# Band gaps of crystals that contain indium

The table lists the band gaps of 9 crystals that contain indium, calculated with revPBE in FLEUR. Before these calculations, the structures had been relaxed with another method, PBEsol. Only the formula is needed for the mean atomic mass, so it does not depend on the calculations. Keep in mind that revPBE usually gives band gaps smaller than those measured.

```
crystal     structure  band gap (eV)  mean atomic mass (u)
In2NiAg       Heusler            0.0                  99.1
In2CuAuSn6         C2            0.0                 120.2
AlIn2SbAs2       P3m1            0.0                  88.0
InCu2Ag         F-43m            0.0                  87.4
AlGaIn2Sb4        I-4            0.3                 101.7
In4TeSeS2          Pm            0.5                  91.2
Al2Ga3InN6       P3m1            1.0                  38.5
La2ScInO6       Fm-3m            2.6                  53.4
ScAl2InO6          R3            3.6                  31.0
```

In most cases, a crystal with a larger band gap has a lower mean atomic mass. Compare AlGaIn2Sb4 with AlIn2SbAs2. The band gap of AlGaIn2Sb4 is larger (0.3 eV against 0.0 eV), while its mean atomic mass is higher (101.7 u against 88.0 u).